Films with (11-20) faces, with computed work function and density of states near the Fermi level

For 11 films with (11-20) faces, the work function and density of states near the Fermi level were calculated with LDA, using PySCF 2.15.1, and the results are collected in the following table. The crystal structures had been relaxed with PBEsol before these calculations were made.

```
crystal           crystal structure                    film  work function (eV)  DOS within 0.2 eV of the Fermi level (states/eV per atom)
BaSi2(11-20)                  P-3m1                   6.1 Å                 3.5                                                        0.5
Ba2N(11-20)                    R-3m                   5.9 Å                 2.0                                                        0.6
PdS(11-20)                NiAs type                   9.0 Å                 5.3                                                        0.6
AuPd(11-20)                       –  8 Å, Pd at the surface                 5.5                                                        1.0
SiGe2Pb(11-20)                  R3m                  10.4 Å                 4.7                                                        0.3
TaB2(11-20)                       –  9 Å, Ta at the surface                 5.2                                                        0.3
Ta2MoB6(11-20)                    –  9 Å, Mo at the surface                 5.7                                                        0.5
Hf5Te2Se3(11-20)                  –  9 Å, Te at the surface                 4.0                                                        0.6
TaSi2(11-20)                 P6_222                   8.7 Å                 4.5                                                        0.3
Au3Pd2Pt(11-20)                   –  8 Å, Pt at the surface                 5.7                                                        1.1
HfSe(11-20)                       –  9 Å, Se at the surface                 3.9                                                        0.6
```

If the crystals are sorted by work function, the values of density of states near the Fermi level show no recognisable trend. If the crystals that contain palladium are taken separately, 3 in number, their mean work function is found to be 5.5 eV, compared with 4.2 eV for the remainder.